# Crystals that contain tin: elastic constant C12 and transverse speed of sound

The table lists elastic constant C12 and transverse speed of sound for 14 crystals that contain tin, calculated with PBEsol in the unnamed plane-wave code. The mean atomic mass depends only on the formula of a crystal and is therefore not part of the calculated results.

```
crystal,structure,C12 (GPa),mean atomic mass (u),transverse speed of sound (km/s)
CsSnCl3,cubic perovskite,9.53,71.59,1.723
Ge3Sn5,P-43m,35.85,101.43,2.212
MgSn2Bi2,R-3m,30.84,135.94,1.576
Ni3Sn2Sb,P6/mmm,100.16,89.21,2.507
Hg2SnS3,P-3m1,61.55,102.68,1.645
SiGe3Sn2,P3m1,36.70,80.57,2.625
Si7Sn5,P3m1,43.68,65.85,2.786
MgAgSn,half-Heusler,51.84,83.63,1.981
Ni2CuSn3,R-3c,101.01,89.51,2.374
Ag2AuSn,P-3m1,85.16,132.85,1.384
Cd2SnS3,P-3m1,55.48,73.28,2.308
Zr6AlSnC2,Fm-3m,95.94,71.71,2.932
NiPdSn4,P4/mmm,85.17,106.66,1.748
V6SnSb,Pm-3,117.88,68.27,2.956
```

In transverse speed of sound, the table spans from Ag2AuSn, at 1.384 km/s, up to V6SnSb, at 2.956 km/s. On the whole, transverse speed of sound and mean atomic mass move in opposite directions here: where the transverse speed of sound is higher, the mean atomic mass is mostly lower. The comparison of Ni3Sn2Sb with CsSnCl3 runs against the tendency: the transverse speed of sound of Ni3Sn2Sb is higher (2.507 km/s against 1.723 km/s), whereas its mean atomic mass is higher (89.21 u against 71.59 u). CsSnCl3 and NiPdSn4 have nearly the same transverse speed of sound (1.723 km/s and 1.748 km/s), yet their mean atomic masses differ clearly: 71.59 u and 106.66 u.